On the mean nearest-neighbour distance and density of states near the Fermi level of films with (100) faces that contain germanium

The following table holds the mean nearest-neighbour distance and density of states near the Fermi level of 12 films with (100) faces that contain germanium. Each value was obtained from a PBEsol calculation in GPAW.

| crystal | crystal structure | film | mean nearest-neighbour distance (Å) | DOS within 0.2 eV of the Fermi level (states/eV per atom) |
|---|---|---|---|---|
| CaNi2Ge2(100) | I4/mmm | 4.0 Å | 2.40 | 0.69 |
| CoPdGe(100) | P4/nmm | 3.6 Å | 2.41 | 1.04 |
| CoMoGe2(100) | P2_1 | 14.5 Å | 2.42 | 0.53 |
| PtGe2(100) | Pnnm | 11.6 Å | 2.46 | 0.50 |
| PdPtGe2(100) | Pmn2_1 | 7.3 Å | 2.46 | 0.43 |
| PtGe(100) | Pnma | 5.7 Å | 2.47 | 0.58 |
| Zr2SiGe(100) | Pmn2_1 | 5.7 Å | 2.58 | 0.42 |
| CaZn2Ge2(100) | P4/nmm | 8.5 Å | 2.62 | 0.31 |
| ZrGe(100) | Pnma | 3.5 Å | 2.65 | 0.89 |
| YTiGe(100) | P4/nmm | 4.0 Å | 2.68 | 1.79 |
| Ge2SnPb(100) | Pmn2_1 | 6.6 Å | 2.71 | 0.39 |
| Hf3Ge2(100) | P4/mbm | 3.5 Å | 2.74 | 1.41 |

The density of states near the Fermi level ranges from 0.31 states/eV per atom for CaZn2Ge2(100) to 1.79 states/eV per atom for YTiGe(100). The density of states near the Fermi level and the mean nearest-neighbour distance show no clear relation in this table.